# Calculated maximum gap near the Fermi level and distance to the site's neighbours for point defects in crystals that contain silicon

For this part of the report, 11 point defects in crystals that contain silicon were calculated with PBEsol in the unnamed code, and their maximum gap near the Fermi level and distance to the site's neighbours are given in the table.

| crystal | crystal structure | defect | max. gap near the Fermi level (eV) | mean distance to neighbours (Å) |
|---|---|---|---|---|
| Si3Ge4Sn | P-43m | Ga-doped, cell of 32 atoms | 0.24 | 2.4109 |
| Si5Ge6Sn | C2 | Sb-doped, cell of 48 atoms | 0.42 | 2.6468 |
| SiBiTe3 | – | 25% Sn, sheet | 0.87 | 3.0749 |
| SnSiO4 | Cmmm | In-doped, cell of 48 atoms | 2.14 | 2.1001 |
| In2Si2O7 | C2/m | Hg-doped, cell of 33 atoms | 2.26 | 2.3089 |
| SiC2N4 | Pn-3m | 12.5% Sn | 3.22 | 2.0006 |
| Ca2SiO4 | I4/mmm | 5% Se | 3.84 | 2.3089 |
| Si3N4 | I-43d | 16.7% Al | 3.91 | 1.8380 |
| MgSiO3 | Cmcm | Ga-doped, cell of 30 atoms | 4.48 | 1.9585 |
| ZrSiO4 | I4_1/amd | Ge-doped, cell of 36 atoms | 4.67 | 1.7340 |
| SrSiO3 | C2/c | H-doped, cell of 30 atoms | 4.68 | 1.5189 |

Crystals with a larger distance to the site's neighbours tended to have a smaller maximum gap near the Fermi level. The trend was broken by SiBiTe3 with 25% Sn and Ga-doped Si3Ge4Sn: although the distance to the site's neighbours of SiBiTe3 with 25% Sn (3.0749 Å) was larger than that of Ga-doped Si3Ge4Sn (2.4109 Å), its maximum gap near the Fermi level (0.87 eV) was larger than that of Ga-doped Si3Ge4Sn (0.24 eV).

The 6 crystals that contain oxygen had a mean distance to the site's neighbours of 1.9882 Å, while the mean for the remaining crystals was 2.3942 Å. The largest distance to the site's neighbours in the table was found for SiBiTe3 with 25% Sn, at 3.0749 Å, while the smallest distance to the site's neighbours was that of H-doped SrSiO3, at 1.5189 Å.